# Computed band gaps for crystals that contain oxygen

Calculation setup: LDA, code CP2K. The table gives band gaps for 6 crystals that contain oxygen. Geometries come from an earlier relaxation with PBE. The mean atomic mass is not a calculated result. It follows directly from the formula.

| crystal | structure | band gap (eV) | mean atomic mass (u) |
|---|---|---|---|
| AlGaIn2O6 | R3 | 1.70 | 42 |
| ZrTiO4 | P2/c | 2.60 | 34 |
| MgMn4O8 | F-43m | 0.00 | 29 |
| TiO2 | P3_121 | 3.18 | 27 |
| MgTiO3 | R-3 | 3.46 | 24 |
| Al2O3 | R-3c | 5.62 | 20 |

Crystals with a larger band gap tend to have a lower mean atomic mass, though not without exceptions. The tendency breaks for AlGaIn2O6 and MgMn4O8. Although the band gap of AlGaIn2O6 (1.70 eV) is larger than that of MgMn4O8 (0.00 eV), the mean atomic mass of AlGaIn2O6 (42 u) is higher than that of MgMn4O8 (29 u). Of all entries, Al2O3 has the largest band gap, at 5.62 eV. MgMn4O8 has the smallest, at 0.00 eV.

As a rule, band gaps calculated with LDA come out smaller than measured.